For 14 crystals of four elements, the refractive index, formation energy and volume per atom shown below come from calculations with r2SCAN, run in the unnamed code.

```json
[
  {"crystal": "Ba2ZrTiO6", "structure": "Fm-3m", "long-wavelength refractive index": 2.265, "formation energy (eV/atom)": -3.51, "volume per atom (Å³)": 13.736},
  {"crystal": "YScNb2O8", "structure": "I-4", "long-wavelength refractive index": 2.191, "formation energy (eV/atom)": -3.39, "volume per atom (Å³)": 11.636},
  {"crystal": "LuScB2O6", "structure": "R-3", "long-wavelength refractive index": 1.854, "formation energy (eV/atom)": -3.31, "volume per atom (Å³)": 10.624},
  {"crystal": "ZrSi3Ge2N8", "structure": "Cc", "long-wavelength refractive index": 2.179, "formation energy (eV/atom)": -0.90, "volume per atom (Å³)": 12.133},
  {"crystal": "ThPbI2Br4", "structure": "Cc", "long-wavelength refractive index": 2.061, "formation energy (eV/atom)": -1.62, "volume per atom (Å³)": 40.596},
  {"crystal": "Ti2SnPbO6", "structure": "I4mm", "long-wavelength refractive index": 2.439, "formation energy (eV/atom)": -2.51, "volume per atom (Å³)": 13.353},
  {"crystal": "ThPbI5Br", "structure": "Cc", "long-wavelength refractive index": 2.184, "formation energy (eV/atom)": -1.40, "volume per atom (Å³)": 45.043},
  {"crystal": "Th2Pb2IBr11", "structure": "P1", "long-wavelength refractive index": 2.006, "formation energy (eV/atom)": -1.72, "volume per atom (Å³)": 38.252},
  {"crystal": "Na2BiSbO4", "structure": "C2", "long-wavelength refractive index": 2.107, "formation energy (eV/atom)": -1.55, "volume per atom (Å³)": 15.446},
  {"crystal": "K2TaNbO6", "structure": "Cm", "long-wavelength refractive index": 2.211, "formation energy (eV/atom)": -2.85, "volume per atom (Å³)": 12.846},
  {"crystal": "Sc2AlGaN4", "structure": "I-4", "long-wavelength refractive index": 2.386, "formation energy (eV/atom)": -1.42, "volume per atom (Å³)": 12.583},
  {"crystal": "K2TaNbO6", "structure": "Fm-3m", "long-wavelength refractive index": 2.304, "formation energy (eV/atom)": -2.85, "volume per atom (Å³)": 12.736},
  {"crystal": "Cs2BiSbO4", "structure": "C2", "long-wavelength refractive index": 1.876, "formation energy (eV/atom)": -1.55, "volume per atom (Å³)": 24.285},
  {"crystal": "Li3AlGa2O6", "structure": "Cm", "long-wavelength refractive index": 1.786, "formation energy (eV/atom)": -2.23, "volume per atom (Å³)": 10.488}
]
```

Whatever connection there may be between refractive index and formation energy, it does not show up in these numbers. In refractive index, LuScB2O6 and Cs2BiSbO4 hardly differ (1.854 and 1.876), yet the formation energy of LuScB2O6 is -3.31 eV/atom while that of Cs2BiSbO4 is -1.55 eV/atom.